Computed maximum atomic spin moment and mean nearest-neighbour distance across films with (110) faces that contain cobalt

This table brings together the maximum atomic spin moment and mean nearest-neighbour distance of 17 films with (110) faces that contain cobalt. The numbers come from calculations with PBE in the unnamed plane-wave code.

```
crystal            crystal structure                     film  max. spin moment of an atom (μB)  mean nearest-neighbour distance (Å)
CoAu(110)                     P4/mmm                    7.8 Å                              1.95                                 2.57
Ti2MnCo(110)                  P4/mmm                    8.4 Å                              2.08                                 2.50
Al2CoRh(110)                  P4/mmm                    6.2 Å                              0.46                                 2.49
MnCo2Pd(110)                    P4mm                    5.8 Å                              3.92                                 2.46
Mn4Al6Co5Ni5(110)                  –  10 Å, Mn at the surface                              3.36                                 2.45
CoCu3(110)                     Fm-3m                    4.1 Å                              1.67                                 2.44
Fe2Co3Ru(110)                      –  12 Å, Ru at the surface                              2.85                                 2.44
Al6Co5Ni5Cu4(110)                  –  10 Å, Cu at the surface                              1.22                                 2.44
TiFe2Co3(110)                      –  12 Å, Ti at the surface                              2.82                                 2.43
Ti2Fe3Co5(110)                     –  10 Å, Ti at the surface                              2.84                                 2.43
Fe4Co(110)                      I4/m                    4.5 Å                              2.90                                 2.42
TiFeCo2(110)                       –   8 Å, Ti at the surface                              2.74                                 2.42
Ga2Fe3Co5(110)                     –  10 Å, Ga at the surface                              2.80                                 2.42
AlFeCo2(110)                       –   8 Å, Al at the surface                              2.71                                 2.41
Co(110)                          fcc                    7.5 Å                              1.87                                 2.38
CrCo2Si(110)                 Heusler                    4.0 Å                              2.34                                 2.37
FeCo3B2(110)                    Fmm2                    3.6 Å                              2.56                                 1.97
```

MnCo2Pd(110) stands out with the largest maximum atomic spin moment in the table (3.92 μB), and Al2CoRh(110) has the smallest maximum atomic spin moment (0.46 μB). Sorting by maximum atomic spin moment leaves the mean nearest-neighbour distance without a clear pattern. Of all the crystals, 3 contain manganese. Their mean maximum atomic spin moment is 3.12 μB, against 2.27 μB for the remaining ones.